The 10 point defects in crystals that contain carbon considered here were each calculated with PET-OMat-S, using UPET 0.3.1, and their outward shift of the neighbours and maximum shift of a host atom are collected in the table.

| crystal | crystal structure | defect | mean outward shift of neighbours (Å) | max. shift of a host atom (Å) |
|---|---|---|---|---|
| Hf2Ti4C3N3 | Cm | Ti-on-Hf antisite (next to 4 C and 2 N), cell of 24 atoms | -0.04 | 0.05 |
| Ti2Mo2CN | I-4m2 | N vacancy, cell of 29 atoms | 0.00 | 0.10 |
| TiMoC2 | R-3m | Ti vacancy, cell of 27 atoms | 0.01 | 0.12 |
| Si4GeC3 | Amm2 | Ge-on-Si antisite (next to 2 C), cell of 32 atoms | 0.06 | 0.09 |
| Ta2Nb4C3 | Cm | Ta vacancy (site 2 of 2), cell of 26 atoms | 0.08 | 0.09 |
| NbSiC2 | P3m1 | Nb vacancy (site 2 of 2), cell of 31 atoms | 0.10 | 0.26 |
| Hf3CN2 | P-3m1 | Hf vacancy (next to 6 N), cell of 23 atoms | 0.11 | 0.11 |
| ZrHf4C5 | C2/m | Hf vacancy (site 2 of 2), cell of 29 atoms | 0.13 | 0.14 |
| SiC | R3m | Si-on-C antisite (site 5 of 5), cell of 40 atoms | 0.23 | 0.32 |
| ZrSi5C6 | R3 | Si-on-C antisite (site 2 of 4), cell of 24 atoms | 0.28 | 0.34 |

Crystals with a larger outward shift of the neighbours tend to have a larger maximum shift of a host atom as well, although the trend is not without exceptions. One departure from the trend concerns the Ta vacancy in Ta2Nb4C3 and the Ti vacancy in TiMoC2. With 0.08 Å against 0.01 Å, the Ta vacancy in Ta2Nb4C3 has the larger outward shift of the neighbours, but its maximum shift of a host atom (0.09 Å) is smaller than that of the Ti vacancy in TiMoC2 (0.12 Å). Crystals that contain titanium, 3 in number, show a mean outward shift of the neighbours of -0.01 Å, while the others show 0.14 Å. Among the crystals in the table, the Si-on-C antisite in ZrSi5C6 has the largest outward shift of the neighbours, at 0.28 Å, and the Ti-on-Hf antisite in Hf2Ti4C3N3 has the smallest outward shift of the neighbours, at -0.04 Å.